**Films that contain oxygen: band gap, electron affinity and ionisation energy**

What follows is a table of 12 films that contain oxygen. For each, the band gap, electron affinity and ionisation energy come from calculations with HSE06, carried out in VASP 6.6.1. Before these calculations, each structure was relaxed with another method, PBE.

```
crystal         crystal structure                     film  band gap (eV)  electron affinity (eV)  ionisation energy (eV)
La2TeO2(101)               I4/mmm                    7.9 Å            2.1                     1.1                   3.184
LaCuSO(11-20)               P-6m2                    8.0 Å            2.8                     1.4                   4.217
ZrTiO4(001)                  P2_1                   10.3 Å            3.9                     1.4                   5.253
Bi2SeO2(100)               I4/mmm                    7.9 Å            2.2                     3.2                   5.431
MgZn2CdO4(010)               Amm2                    8.0 Å            0.6                     4.9                   5.547
Mg5Zn2O7(110)                   –  10 Å, Zn at the surface            2.6                     4.1                   6.711
SiGeN2O(010)                   Cm                    7.5 Å            2.9                     4.5                   7.378
SiO2(100)                P4_12_12                   12.7 Å            3.8                     4.5                   8.352
HfTiO4(100)                  P2_1                    4.9 Å            4.2                     4.2                   8.418
In2Ge2O7(110)                C2/m                   10.6 Å            3.2                     5.5                   8.619
WO3(100)                   P4/ncc                   13.4 Å            2.1                     7.6                   9.708
GeO2(100)                  rutile                    4.5 Å            4.1                     5.8                   9.895
```

As a rule of thumb, the electron affinity follows the ionisation energy here. A crystal whose ionisation energy is higher mostly has an electron affinity that is larger. Compare HfTiO4(100) and MgZn2CdO4(010): the ionisation energy is higher for HfTiO4(100) (8.418 eV, against 5.547 eV), while the electron affinity is smaller (4.2 eV, against 4.9 eV). No crystal here exceeds GeO2(100) in ionisation energy, which reaches 9.895 eV, and none falls below La2TeO2(101), at 3.184 eV.